The table below lists the formation energy and static permittivity of 18 crystals of space group Fm-3m that contain fluorine, all calculated with PBEsol in VASP.

| crystal | formation energy (eV/atom) | static relative permittivity |
|---|---|---|
| K2PdF6 | -2.1344 | 6.40 |
| Ag2SiF6 | -2.1729 | 10.10 |
| K2NiF6 | -2.2289 | 5.45 |
| Rb2NiF6 | -2.2338 | 5.09 |
| Cs2NiF6 | -2.2486 | 5.25 |
| Cs2InAgF6 | -2.3768 | 9.38 |
| NaAsF6 | -2.3981 | 3.44 |
| LiSbF6 | -2.5508 | 5.04 |
| Cs2SnF6 | -2.7757 | 6.66 |
| Cs2GeF6 | -2.8159 | 5.69 |
| Cs2MgZnF6 | -2.8679 | 8.08 |
| K2MgZnF6 | -2.9406 | 7.90 |
| CaSnF6 | -3.0804 | 4.78 |
| Rb2SiF6 | -3.1974 | 5.30 |
| CsKMg2F6 | -3.2621 | 7.47 |
| CaSiF6 | -3.5345 | 4.43 |
| CaTiF6 | -3.6632 | 6.26 |
| CaZrF6 | -3.8577 | 5.65 |

The highest static permittivity in the table was found for Ag2SiF6 (10.10), the lowest static permittivity for NaAsF6 (3.44). The formation energy did not follow the static permittivity in any clear way across these crystals. We compared the 3 crystals that contain magnesium with the rest: their mean static permittivity was 7.82, compared with 5.93 for the others. Although their static permittivity was almost equal, at 5.69 for Cs2GeF6 and 5.65 for CaZrF6, the formation energy differed clearly, with -2.8159 eV/atom for Cs2GeF6 and -3.8577 eV/atom for CaZrF6. Along K2NiF6 5.45, Rb2NiF6 5.09, Cs2NiF6 5.25, where only one element changed, going down its group, the static permittivity showed no steady rise or fall.